## Values of volume per atom, Debye temperature, density and Young's modulus for crystals that contain silicon

For 15 crystals that contain silicon, the table gives the volume per atom, Debye temperature, density and Young's modulus, all calculated in SevenNet 0.13.0 at the SevenNet-0 level.

| crystal | structure | volume per atom (Å³) | elastic Debye temperature (K) | density (g/cm³) | Young's modulus (GPa) |
|---|---|---|---|---|---|
| Zr3HfSi4 | Pm | 17.7 | 381.1 | 6.63 | 154.9 |
| Zn4SiSnO8 | I-4 | 12.9 | 359.6 | 4.92 | 85.3 |
| Au2HgSiTe4 | I-42m | 32.0 | 92.0 | 7.35 | 15.7 |
| NiPtSi | half-Heusler | 14.2 | 221.4 | 10.96 | 78.7 |
| Co8Si3Ge5 | R3 | 11.8 | 400.8 | 8.05 | 161.0 |
| Co5Ni3Si3Ge5 | Pm | 12.7 | 351.6 | 7.49 | 122.9 |
| ZnSiO3 | Ibam | 14.4 | 411.7 | 3.25 | 80.2 |
| ZnSiO3 | Pnma | 8.6 | 757.2 | 5.49 | 305.4 |
| Sc2AlGaSiO8 | Cm | 10.7 | 578.8 | 4.09 | 158.5 |
| Si4GeSnO12 | C2 | 14.3 | 406.9 | 3.19 | 66.7 |
| PdPt2IrSi4 | Pm | 15.2 | 186.8 | 10.98 | 58.6 |
| SiGeSn2O8 | I-4 | 10.5 | 407.3 | 6.16 | 120.0 |
| Pd3PtSi8 | Pm-3m | 16.5 | 235.5 | 6.19 | 55.5 |
| SiSbAsO7 | P6_3 | 14.4 | 372.3 | 3.88 | 74.3 |
| Si5Ge3PbC3 | Cm | 16.2 | 297.7 | 5.14 | 70.9 |

The highest Young's modulus in the table belongs to ZnSiO3 (Pnma), at 305.4 GPa, and the lowest Young's modulus belongs to Au2HgSiTe4, at 15.7 GPa. On the whole, a higher Young's modulus goes along with a smaller volume per atom in this table. Zr3HfSi4 doesn't follow this tendency: its Young's modulus is higher than that of Si4GeSnO12 (154.9 GPa against 66.7 GPa), yet its volume per atom is larger (17.7 Å³ against 14.3 Å³). The 3 crystals that contain zinc have a mean Young's modulus of 157.0 GPa, the others one of 94.8 GPa.